### Results on Fermi velocity and density of states near the Fermi level for crystals that contain lanthanum

This report covers 9 crystals that contain lanthanum. Their Fermi velocity and density of states near the Fermi level were obtained from PBEsol calculations carried out in SIESTA 5.4.2 and are given in the following table. The geometries were not relaxed in the present calculations. They had been relaxed earlier with PBE. The mean atomic mass listed in the table is not a result of the calculations but follows directly from the chemical formula.

\begin{tabular}{lrrrr}
\hline
crystal & structure & mean Fermi velocity (×10⁵ m/s) & mean atomic mass (u) & DOS within 0.2 eV of the Fermi level (states/eV per atom) \\
\hline
La2CdPb & Amm2 & 1.86 & 149 & 1.374 \\
LaTe & rock salt & 6.76 & 133 & 0.683 \\
LaI & NiAs type & 3.71 & 133 & 0.548 \\
La3In & Cu3Au type & 2.88 & 133 & 1.374 \\
La2CdSn & Amm2 & 1.87 & 127 & 1.317 \\
LaYSb2 & R-3m & 6.07 & 118 & 0.157 \\
La2CdGe & Amm2 & 2.02 & 116 & 1.115 \\
La2CoNi & R3m & 2.06 & 99 & 1.257 \\
LaC2 & I4/mmm & 7.40 & 54 & 0.340 \\
\hline
\end{tabular}

A higher Fermi velocity is, for the most part, accompanied by a lower density of states near the Fermi level. The comparison of La3In with La2CdGe runs against this tendency. Although the Fermi velocity of La3In is higher, at 2.88 ×10⁵ m/s compared with 2.02 ×10⁵ m/s, its density of states near the Fermi level of 1.374 states/eV per atom is higher than the 1.115 states/eV per atom of La2CdGe. In the series La2CdGe 2.02 ×10⁵ m/s, La2CdSn 1.87 ×10⁵ m/s, La2CdPb 1.86 ×10⁵ m/s, only one element changes, moving down a single group of the periodic table, and the Fermi velocity falls at each step.